Band gaps across a set of crystals that contain magnesium

Calculations with GLLB-SC in GPAW provide the band gaps of the 13 crystals that contain magnesium gathered in the table below. Before these calculations were made, the structures had been relaxed with a different method, rev-vdW-DF2. The column of mean atomic masses is derived from the formulae and does not depend on the calculations.

```
crystal,structure,band gap (eV),mean atomic mass (u)
Mg3GeO4,Cm,3.758,26
MgGeF4,Pmn2_1,6.876,29
MgGeO2,Pnma,2.418,32
MgGeO2,C2/m,3.972,32
Mg5CdS6,Cmm2,1.526,36
MgSnF4,Pmn2_1,5.687,37
MgZn2SnO4,Cm,2.344,42
MgSnO2,P4mm,3.548,44
MgSnO2,Aem2,2.220,44
MgGeSn2O4,Cm,3.056,50
MgPbF4,Pmn2_1,7.183,51
MgZnBr4,P2/m,5.233,68
MgPb3O4,I4mm,3.996,89
```

The band gaps range from 1.526 eV for Mg5CdS6 up to 7.183 eV for MgPbF4. As far as this set of crystals is concerned, the band gap gives no clear indication of the mean atomic mass. Where a single element is replaced by the next one down its group, the band gap goes up at some steps and down at others, as the series MgGeF4 6.876 eV, MgSnF4 5.687 eV, MgPbF4 7.183 eV shows. The 3 crystals that contain fluorine have a mean band gap of 6.582 eV, whereas the others average 3.207 eV.